This table holds calculated values of band gap, formation energy and volume per atom for 9 crystals of three elements. The calculations used PBE+D3 and were run in GPAW.

```
crystal                    band gap (eV)  formation energy (eV/atom)  volume per atom (Å³)
CdSiN2 (R3m)                        0.00                     -0.1326                  12.3
Li2GaPb (P4/mmm)                    0.00                     -0.2884                  18.5
SrAl3Ga (Cmme)                      0.00                     -0.2957                  22.0
Al2SbP (P-4m2)                      0.64                     -0.3329                  24.7
Li2InPb (P4/mmm)                    0.00                     -0.3374                  20.2
Ga3InP4 (P-43m)                     1.13                     -0.3770                  22.1
Mg3ZnS4 (P4/mmm)                    1.05                     -1.3185                  17.2
LiHO (P4/nmm)                       4.25                     -1.5890                   8.7
CsBaI3 (cubic perovskite)           3.58                     -1.9482                  59.1
```

CsBaI3 reaches the largest volume per atom in the table (59.1 Å³), while LiHO has the smallest (8.7 Å³). Across the table, the formation energy and the volume per atom vary without a clear connection.